## Calculated band gap, electron affinity and ionisation energy for films that contain gallium

The table below gives the band gap, electron affinity and ionisation energy of 6 films that contain gallium, calculated with RPBE+D3 in GPAW 26.7.0. Note on method: the structures were relaxed with PBEsol ahead of, and independently of, the calculations reported here.

| crystal | crystal structure | film | band gap (eV) | electron affinity (eV) | ionisation energy (eV) |
|---|---|---|---|---|---|
| GaInAsN(11-20) | P3m1 | 7.5 Å | 0.66 | 4.308 | 4.973 |
| GaIn2Sb3(11-20) | P3m1 | 6.8 Å | 0.17 | 4.172 | 4.347 |
| GaAlAs2(11-20) | R3m | 10.0 Å | 0.82 | 4.122 | 4.946 |
| GaInSbN(11-20) | P3m1 | 7.7 Å | 0.22 | 4.069 | 4.292 |
| Ga2O3(0001) | R-3c | 6.7 Å | 3.21 | 3.982 | 7.194 |
| GaP(11-20) | wurtzite | 11.5 Å | 1.60 | 3.757 | 5.354 |

The ionisation energy and the band gap broadly rise together: entries whose ionisation energy is higher mostly have a band gap that is larger too. One departure from the trend involves GaInAsN(11-20) and GaAlAs2(11-20). The ionisation energy is 4.973 eV for GaInAsN(11-20) and 4.946 eV for GaAlAs2(11-20), whereas the band gap is 0.66 eV and 0.82 eV respectively, so the band gap of GaInAsN(11-20) is smaller despite its higher ionisation energy. Of the crystals listed, Ga2O3(0001) has the highest ionisation energy, at 7.194 eV, and GaInSbN(11-20) the lowest ionisation energy, at 4.292 eV. Splitting the table, the 3 entries that contain indium average 4.537 eV in ionisation energy, compared with 5.831 eV for the others.